So what's in the table: 8 crystals that contain oxygen, with density and band gap for each, worked out using rev-vdW-DF2 in VASP.

<table>
<tr><th>crystal</th><th>structure</th><th>density (g/cm³)</th><th>band gap (eV)</th></tr>
<tr><td>ScTaSn2O6</td><td>Pmm2</td><td>6.74</td><td>1.7</td></tr>
<tr><td>KBiO2</td><td>R-3m</td><td>6.64</td><td>1.0</td></tr>
<tr><td>Ga2Sn2O5</td><td>P-3m1</td><td>6.58</td><td>0.0</td></tr>
<tr><td>SnSeO</td><td>P3m1</td><td>6.48</td><td>0.0</td></tr>
<tr><td>Co2SeI2O</td><td>Pmm2</td><td>6.29</td><td>0.0</td></tr>
<tr><td>InGe2SbO5</td><td>P3m1</td><td>5.37</td><td>0.0</td></tr>
<tr><td>MgZn2Sn3O6</td><td>P4mm</td><td>4.84</td><td>0.0</td></tr>
<tr><td>SrSn2O3</td><td>P4/nmm</td><td>4.83</td><td>0.0</td></tr>
</table>

The range of density runs from 4.83 g/cm³ for SrSn2O3 up to 6.74 g/cm³ for ScTaSn2O6. In most cases, a crystal with a larger band gap also has a higher density.